We calculated the mean nearest-neighbour distance and band gap of 11 crystals that contain tellurium with HSE06, using the unnamed plane-wave code, and collect the results here. Note that the mean atomic mass comes from the formula alone, not from the calculations.

| crystal | structure | mean nearest-neighbour distance (Å) | mean atomic mass (u) | band gap (eV) |
|---|---|---|---|---|
| GaBiTeO6 | P312 | 1.9794 | 56 | 3.7 |
| NaGaTe2 | I-42d | 2.7483 | 87 | 2.3 |
| Al2Ag2TeSe3 | C2 | 2.4960 | 79 | 2.2 |
| MgCdTeS | Cm | 2.5721 | 74 | 2.1 |
| Ga2Cu2TeS3 | C2 | 2.3493 | 61 | 1.8 |
| Zn3In3As2PTe3 | Cm | 2.5162 | 92 | 1.0 |
| InCuTe2 | I-42d | 2.6619 | 108 | 1.0 |
| AlGaCuAgTe4 | I-4 | 2.6312 | 97 | 1.0 |
| GeSn4Te5 | I4 | 2.9652 | 119 | 0.7 |
| CaZn5Te6 | P-31m | 2.8942 | 94 | 0.0 |
| CaZnTe2 | P-31m | 3.0183 | 90 | 0.0 |

On the whole, a larger band gap goes with a smaller mean nearest-neighbour distance, but not in every case. The trend does not hold for NaGaTe2 and Zn3In3As2PTe3. With 2.3 eV against 1.0 eV, NaGaTe2 has the larger band gap, and still its mean nearest-neighbour distance, at 2.7483 Å, is larger than that of Zn3In3As2PTe3, at 2.5162 Å. The mean band gap is 0.3 eV for the 3 crystals that contain zinc and 1.9 eV for all others.